The table lists the calculated ionisation energy, electron affinity and band gap of 6 films that contain selenium, obtained with HSE03 in VASP 6.6.1. All crystal structures were relaxed beforehand with r2SCAN.

| crystal | crystal structure | film | ionisation energy (eV) | electron affinity (eV) | band gap (eV) |
|---|---|---|---|---|---|
| Hg2TeSe(11-20) | R3m | 4.6 Å | 5.543 | 3.822 | 1.7 |
| Ge4SnTe4Se(11-20) | R3m | 8.4 Å | 5.012 | 4.010 | 1.0 |
| Sn4PbSe5(110) | I4/mmm | 6.0 Å | 4.308 | 3.165 | 1.1 |
| CdHgSeS(11-20) | R3m | 8.5 Å | 6.087 | 4.393 | 1.7 |
| ZnHgTeSe(11-20) | P3m1 | 12.9 Å | 5.695 | 4.435 | 1.3 |
| Cd5Te4Se(100) | I-4m2 | 4.5 Å | 5.774 | 3.419 | 2.4 |

In general, the band gap is larger for crystals whose ionisation energy is higher. Against this tendency, Ge4SnTe4Se(11-20) has a higher ionisation energy than Sn4PbSe5(110) (5.012 eV and 4.308 eV) and still a smaller band gap (1.0 eV and 1.1 eV). The band gap is largest for Cd5Te4Se(100) (2.4 eV) and smallest for Ge4SnTe4Se(11-20) (1.0 eV).